## Change in volume per atom, distance to the site's neighbours, maximum gap near the Fermi level and substitution energy for point defects in crystals that contain nitrogen

Below are 7 point defects in crystals that contain nitrogen with their change in volume per atom, distance to the site's neighbours, maximum gap near the Fermi level and substitution energy. All values come from r2SCAN calculations run in the unnamed code.

```
crystal    crystal structure                      defect  change in volume (%)  mean distance to neighbours (Å)  max. gap near the Fermi level (eV)  substitution energy (eV)
GaN                 wurtzite  Ge-doped, cell of 36 atoms                  1.04                            1.898                               2.184                      2.64
AlGa3P2N2                 Cm   C-doped, cell of 32 atoms                  0.17                            1.989                               0.628                      2.05
GaInN2                    Cm  Sn-doped, cell of 36 atoms                  2.28                            2.101                               0.564                      1.88
Sc2InN3                 Immm   C-doped, cell of 30 atoms                  0.83                            2.286                               1.370                      3.91
YSc3Al2N6                 C2  Mg-doped, cell of 36 atoms                  0.22                            2.288                               1.211                      1.47
Sc4InN5                 C2/m   O-doped, cell of 30 atoms                 -0.23                            2.302                               1.270                     -2.62
AlN                 wurtzite  Br-doped, cell of 72 atoms                  2.81                            2.453                               4.330                      9.88
```

The highest substitution energy in the table belongs to Br-doped AlN (9.88 eV), the lowest to O-doped Sc4InN5 (-2.62 eV). Crystals with a higher substitution energy mostly have a larger change in volume per atom as well. C-doped Sc2InN3 goes against this tendency. Its substitution energy is higher than that of Sn-doped GaInN2 (3.91 eV against 1.88 eV), yet its change in volume per atom is smaller (0.83 % against 2.28 %).

Defect energies are given for neutral defects, with atoms exchanged with the pure elements.